Crystals that contain oxygen: minimum direct gap, volume per atom and density

The following table gives calculated values for the minimum direct gap, volume per atom and density of 9 crystals that contain oxygen. All values come from r2SCAN+D3(BJ) calculations performed in the unnamed code.

```
crystal,minimum direct gap (eV),volume per atom (Å³),density (g/cm³)
AuO (P2_1/c),0.685,14.5,12.2
ScInCdO4 (R3m),1.775,13.6,5.9
LaScO3 (P-6m2),2.402,18.5,4.2
BaSrTi2O6 (P4/mmm),2.442,12.2,5.7
ZrTiO4 (Pmma),2.626,12.8,4.4
H4C4NO (C2/c),2.821,9.0,1.5
KNbO3 (R3m),3.560,12.9,4.6
MgTiO3 (R-3),4.096,10.1,3.9
H4CN2O (P2_12_12),6.079,8.1,1.5
```

As a rule, those crystals whose minimum direct gap is larger have a volume per atom that is smaller. Not every pair follows the trend. KNbO3, whose minimum direct gap is larger than that of BaSrTi2O6 (3.560 eV versus 2.442 eV), has a volume per atom of 12.9 Å³, which is larger than the 12.2 Å³ found for BaSrTi2O6. For LaScO3 the minimum direct gap is 2.402 eV and for BaSrTi2O6 it is 2.442 eV, nearly the same value, but the volume per atom is 18.5 Å³ for the former and 12.2 Å³ for the latter. Calculations of this kind do not show whether all of these crystals can be made, and some of them exist only on paper.